## Calculated volume per atom and band gap of crystals of space group Fmm2 that contain phosphorus

Below are 7 crystals of space group Fmm2 that contain phosphorus with their volume per atom and band gap. We computed them with PBEsol, using GPAW.

```
crystal	volume per atom (Å³)	band gap (eV)
Na3As2PI2	31.860	1.1
Na3As2PBr2	28.417	0.6
Zn4Cd2Hg2P4Br3Cl	25.388	1.2
GaIn3As2P2	25.322	0.2
Na3As2PCl2	23.545	0.0
SrPd2AsP	18.335	0.0
Be6BiAsP2	14.884	0.0
```

The series Na3As2PCl2 0.0 eV, Na3As2PBr2 0.6 eV, Na3As2PI2 1.1 eV shows the band gap increasing steadily down the group. A larger band gap tends to go with a larger volume per atom. Zn4Cd2Hg2P4Br3Cl and Na3As2PI2 break the trend. With 1.2 eV, the band gap of Zn4Cd2Hg2P4Br3Cl is larger than the 1.1 eV of Na3As2PI2. The volume per atom of Zn4Cd2Hg2P4Br3Cl is smaller, though: 25.388 Å³ against 31.860 Å³.